The table below lists the maximum atomic spin moment and maximum gap near the Fermi level of 11 titanium-doped crystals, which I calculated with r2SCAN in VASP. I did not relax the structures in this step. They had been relaxed with PBEsol beforehand.

```
crystal,crystal structure,defect,max. spin moment of an atom (μB),max. gap near the Fermi level (eV)
LuH3O3,P6_3,"Ti-doped, cell of 28 atoms",0.9,3.458
Al3GaO6,R3,"Ti-doped, cell of 40 atoms",0.9,4.361
AlGaIn2Sb4,P-4m2,"Ti-doped, cell of 32 atoms",0.9,0.427
ScAlO3,R32,"Ti-doped, cell of 40 atoms",0.8,3.352
Ga3Sb2As,Pm,"Ti-doped, cell of 24 atoms",0.7,0.307
CaV2O6,C2/m,"Ti-doped, cell of 27 atoms",0.5,2.654
Sc2SnPbO6,R3,"Ti-doped, cell of 30 atoms",0.4,0.931
Al3InN4,P3m1,"Ti-doped, cell of 32 atoms",0.3,2.396
YVO4,I4_1/amd,"Ti-doped, cell of 36 atoms",0.2,3.199
LaYNb2O8,C2,"Ti-doped, cell of 24 atoms",0.2,3.830
NaLiTa2O6,R3,"Ti-doped, cell of 40 atoms",0.1,3.435
```

I split the table into the 3 crystals that contain gallium and the remainder. The mean maximum atomic spin moment is 0.8 μB in the first group and 0.4 μB in the second. I see no clear relation between maximum atomic spin moment and maximum gap near the Fermi level in this table.